**Maximum zone-centre phonon frequency without LO shift and Young's modulus across crystals of two elements, as calculated**

The table below lists the maximum zone-centre phonon frequency without LO shift and Young's modulus of 11 crystals of two elements, all calculated with PBE in CP2K 2026.2.

```json
[
  {"crystal": "MoSi2 (I4/mmm)", "max. phonon at Γ, no LO shift (cm⁻¹)": 422.3, "Young's modulus (GPa)": 422},
  {"crystal": "TaP (I4_1md)", "max. phonon at Γ, no LO shift (cm⁻¹)": 403.0, "Young's modulus (GPa)": 301},
  {"crystal": "NbW (Cmmm)", "max. phonon at Γ, no LO shift (cm⁻¹)": 224.8, "Young's modulus (GPa)": 216},
  {"crystal": "WN (wurtzite)", "max. phonon at Γ, no LO shift (cm⁻¹)": 711.7, "Young's modulus (GPa)": 203},
  {"crystal": "YP (rock salt)", "max. phonon at Γ, no LO shift (cm⁻¹)": 241.0, "Young's modulus (GPa)": 149},
  {"crystal": "ZnO (P4_2/mnm)", "max. phonon at Γ, no LO shift (cm⁻¹)": 549.5, "Young's modulus (GPa)": 95},
  {"crystal": "Ta2S5 (Cmmm)", "max. phonon at Γ, no LO shift (cm⁻¹)": 406.8, "Young's modulus (GPa)": 84},
  {"crystal": "GeO2 (P3_221)", "max. phonon at Γ, no LO shift (cm⁻¹)": 857.0, "Young's modulus (GPa)": 63},
  {"crystal": "SrH2 (fluorite)", "max. phonon at Γ, no LO shift (cm⁻¹)": 844.0, "Young's modulus (GPa)": 62},
  {"crystal": "SiSn (P-3m1)", "max. phonon at Γ, no LO shift (cm⁻¹)": 366.0, "Young's modulus (GPa)": 57},
  {"crystal": "MnCd (CsCl type)", "max. phonon at Γ, no LO shift (cm⁻¹)": 164.3, "Young's modulus (GPa)": 54}
]
```

No clear link between Young's modulus and maximum zone-centre phonon frequency without LO shift emerges from these rows.